Below you'll find surface energy and mean nearest-neighbour distance for 10 films with (11-20) faces that contain nitrogen. These are calculated values. I used UPET with PET-OMat-S.

\begin{tabular}{lrrrr}
\hline
crystal & crystal structure & film & surface energy (J/m²) & mean nearest-neighbour distance (Å) \\
\hline
B2PN(11-20) & R3m & 5.8 Å & -0.039 & 1.573 \\
GaBN2(11-20) & R3m & 4.3 Å & 1.147 & 1.592 \\
ZnSiN2(11-20) & R3m & 6.2 Å & 1.069 & 1.760 \\
Ga2In2AsN3(11-20) & R3m & 5.3 Å & 0.831 & 2.029 \\
ZrTaCN(11-20) & R3m & 6.4 Å & 2.578 & 2.113 \\
NbN(11-20) & NiAs type & 7.5 Å & 2.263 & 2.129 \\
Ta2Nb2CN3(11-20) & P3m1 & 7.5 Å & 2.703 & 2.137 \\
CaZrPN(11-20) & R3m & 3.5 Å & 0.726 & 2.231 \\
AlIn2Sb2N(11-20) & P3m1 & 8.3 Å & 0.130 & 2.371 \\
In5As2P2N(11-20) & R3m & 6.2 Å & 0.472 & 2.458 \\
\hline
\end{tabular}

Ta2Nb2CN3(11-20) has the highest surface energy, at 2.703 J/m². B2PN(11-20) has the lowest, at -0.039 J/m². There is no clear trend between mean nearest-neighbour distance and surface energy in these crystals. Compare B2PN(11-20) and GaBN2(11-20). Their mean nearest-neighbour distances are close, 1.573 Å and 1.592 Å. Their surface energies, -0.039 J/m² and 1.147 J/m², are clearly apart. The mean surface energy is 0.386 J/m² for the 3 crystals that contain phosphorus. For all others it is 1.532 J/m².